Below are 8 crystals that contain gallium. Their maximum zone-centre phonon frequency without LO shift, transverse speed of sound and density come from calculations with MACE-MPA-0 in MACE 0.3.16.

| crystal | max. phonon at Γ, no LO shift (cm⁻¹) | transverse speed of sound (km/s) | density (g/cm³) |
|---|---|---|---|
| GaIn2Te3 (C2/m) | 111.8 | 1.63 | 6.428 |
| AlGa3SbP3 (P3m1) | 429.1 | 2.91 | 4.052 |
| YGaN2 (Cm) | 618.2 | 2.60 | 5.248 |
| Gd2AlGaO6 (R3) | 630.9 | 2.89 | 6.930 |
| Sc2AlGaCd2O8 (Pm) | 639.3 | 2.80 | 5.143 |
| ScAlGa2O6 (R3) | 656.3 | 4.10 | 5.045 |
| ScAl2GaO6 (R3) | 684.0 | 4.69 | 4.486 |
| Sc3Al3Ga2N8 (Pm) | 712.0 | 4.16 | 3.958 |

The highest maximum zone-centre phonon frequency without LO shift belongs to Sc3Al3Ga2N8, with 712.0 cm⁻¹. The lowest maximum zone-centre phonon frequency without LO shift belongs to GaIn2Te3, with 111.8 cm⁻¹. In most cases, a higher transverse speed of sound goes with a higher maximum zone-centre phonon frequency without LO shift. There may be exceptions. AlGa3SbP3 and Sc2AlGaCd2O8 go against this trend. The transverse speed of sound of AlGa3SbP3 is higher (2.91 km/s against 2.80 km/s). But its maximum zone-centre phonon frequency without LO shift is lower (429.1 cm⁻¹ against 639.3 cm⁻¹).